A table of band gap, ionisation energy and electron affinity for films that contain aluminium

We calculated the band gap, ionisation energy and electron affinity of 11 films that contain aluminium with PBE0@PBE, using GPAW 26.7.0, and collected the results in the table below. The structures come from an earlier relaxation with PBE.

| crystal | crystal structure | film | band gap (eV) | ionisation energy (eV) | electron affinity (eV) |
|---|---|---|---|---|---|
| AlGa2As3(100) | Imm2 | 10.2 Å | 2.2 | 5.812 | 3.604 |
| AlN(110) | zinc blende | 14.0 Å | 4.6 | 6.967 | 2.333 |
| AlB2N3(100) | I-4m2 | 4.1 Å | 2.1 | 6.590 | 4.441 |
| AlH3(11-20) | R-3c | 11.2 Å | 3.5 | 7.658 | 4.177 |
| GaAlAs2(100) | C2 | 8.1 Å | 2.4 | 5.918 | 3.520 |
| InAlN2(110) | I-42d | 10.1 Å | 2.7 | 6.509 | 3.840 |
| AlInAs2(11-20) | R3m | 6.3 Å | 1.7 | 5.859 | 4.196 |
| Al2GaP3(010) | Imm2 | 11.7 Å | 2.6 | 6.363 | 3.733 |
| AlIn2As2P(010) | Cm | 8.4 Å | 2.5 | 5.945 | 3.396 |
| AlGa2As2P(11-20) | P3m1 | 8.0 Å | 2.5 | 5.991 | 3.496 |
| AlGa4As5(010) | Cm | 4.1 Å | 3.0 | 6.077 | 3.104 |

Ordering the crystals by rising band gap puts them roughly in order of rising ionisation energy too. AlIn2As2P(010) and AlB2N3(100) go against this. AlIn2As2P(010) has the larger band gap (2.5 eV against 2.1 eV), yet its ionisation energy is lower (5.945 eV against 6.590 eV). Averaged over the 6 crystals that contain arsenic, the ionisation energy is 5.934 eV. For the others it is 6.817 eV.